Each of the 9 point defects in crystals that contain tellurium in the table was calculated with r2SCAN in VASP 6.6.1, and the columns give the distance to the site's neighbours and density of states near the Fermi level that came out.

```
crystal     crystal structure                      defect  mean distance to neighbours (Å)  DOS within 0.4 eV of the Fermi level (states/eV per atom)
NbWTe2S2                    –               25% Ta, sheet                            2.619                                                       0.54
PtTe                NiAs type  Mn-doped, cell of 32 atoms                            2.854                                                       0.50
GaInTe2                  R-3m  Sn-doped, cell of 28 atoms                            3.093                                                       0.41
GaIn2Te3                P-3m1                      25% Sn                            3.152                                                       0.38
GaIn2Te2Se               P3m1                    12.5% Pb                            3.167                                                       0.37
PtTe2               CdI2 type   S-doped, cell of 27 atoms                            2.497                                                       0.36
Mo4Te5S3                    –               10% As, sheet                            2.553                                                       0.34
HfTeS                       –             12.5% Br, sheet                            2.824                                                       0.27
Cd3TeSe2                P-3m1  Bi-doped, cell of 24 atoms                            3.074                                                       0.20
```

Knowing the density of states near the Fermi level of a crystal in this table tells you little about its distance to the site's neighbours. In the density of states near the Fermi level column the two ends are NbWTe2S2 with 25% Ta and Bi-doped Cd3TeSe2: NbWTe2S2 with 25% Ta has the highest density of states near the Fermi level with 0.54 states/eV per atom, and Bi-doped Cd3TeSe2 the lowest density of states near the Fermi level with 0.20 states/eV per atom.